## Table of density, lattice parameter a and minimum direct gap for crystals of space group Cmmm that contain fluorine

Below are density, lattice parameter a and minimum direct gap for 7 crystals of space group Cmmm that contain fluorine. They come from calculations with PBEsol, carried out in SIESTA 5.4.2. The mean atomic mass is fixed by the formula and is not an output of the calculations.

| crystal | density (g/cm³) | a (Å) | mean atomic mass (u) | minimum direct gap (eV) |
|---|---|---|---|---|
| Y2PF3 | 3.137 | 7.90 | 44.3 | 0.813 |
| Na2YTe2F | 4.064 | 8.28 | 68.2 | 1.186 |
| Na2YSe2F | 3.647 | 7.56 | 52.0 | 1.562 |
| Na2YS2F | 2.807 | 7.16 | 36.3 | 1.643 |
| Ca3PbF8 | 4.632 | 7.86 | 40.0 | 5.017 |
| CaZnF4 | 3.692 | 6.87 | 30.2 | 5.236 |
| Ca3MgF8 | 3.270 | 7.48 | 24.7 | 6.611 |

The lattice parameter a is largest for Na2YTe2F, with 8.28 Å, and smallest for CaZnF4, with 6.87 Å. There is a tendency for lattice parameter a and mean atomic mass to go up together, with some exceptions.

The tendency does not hold for Y2PF3 and Na2YSe2F. Although Y2PF3 has the larger lattice parameter a, 7.90 Å compared with 7.56 Å, its mean atomic mass of 44.3 u is lower than the 52.0 u of Na2YSe2F. Down the group the lattice parameter a increases step by step: Na2YS2F 7.16 Å, Na2YSe2F 7.56 Å, Na2YTe2F 8.28 Å.